**Bulk modulus, band gap and mean nearest-neighbour distance for a set of crystals of space group C2/c**

Listed here are 14 crystals of space group C2/c with their bulk modulus, band gap and mean nearest-neighbour distance, each obtained from a PBEsol calculation in the unnamed code.

| crystal | bulk modulus (GPa) | band gap (eV) | mean nearest-neighbour distance (Å) |
|---|---|---|---|
| Sc2GeO5 | 149 | 4.2 | 1.8693 |
| NaMgBO3 | 100 | 3.7 | 1.6837 |
| LaNbO4 | 127 | 3.6 | 1.9732 |
| YNbO4 | 154 | 3.6 | 1.9513 |
| AlInS2 | 24 | 0.4 | 2.4317 |
| LaNbS4 | 73 | 0.3 | 2.4555 |
| SrCoGe2O6 | 108 | 0.2 | 1.8562 |
| ScBiS2 | 66 | 0.0 | 2.5880 |
| Fe5B2 | 229 | 0.0 | 2.0375 |
| ScSbS2 | 64 | 0.0 | 2.5539 |
| LaNbSe4 | 61 | 0.0 | 2.5919 |
| AlInSe2 | 23 | 0.0 | 2.5862 |
| Sn3TeSe2 | 52 | 0.0 | 2.9781 |
| Mn5B2 | 272 | 0.0 | 2.0376 |

At 272 GPa, the bulk modulus of Mn5B2 is the highest in the set, while AlInSe2 comes lowest with 23 GPa. Where the mean nearest-neighbour distance is larger, the bulk modulus is usually lower. The trend does not hold for Mn5B2 and NaMgBO3. Although Mn5B2 has the larger mean nearest-neighbour distance (2.0376 Å against 1.6837 Å), its bulk modulus is higher: 272 GPa against 100 GPa. Along LaNbO4 127 GPa, LaNbS4 73 GPa, LaNbSe4 61 GPa, one element is replaced by the next one down its group, and the bulk modulus goes down at each step.

Usually, PBEsol gives band gaps that are smaller than those measured.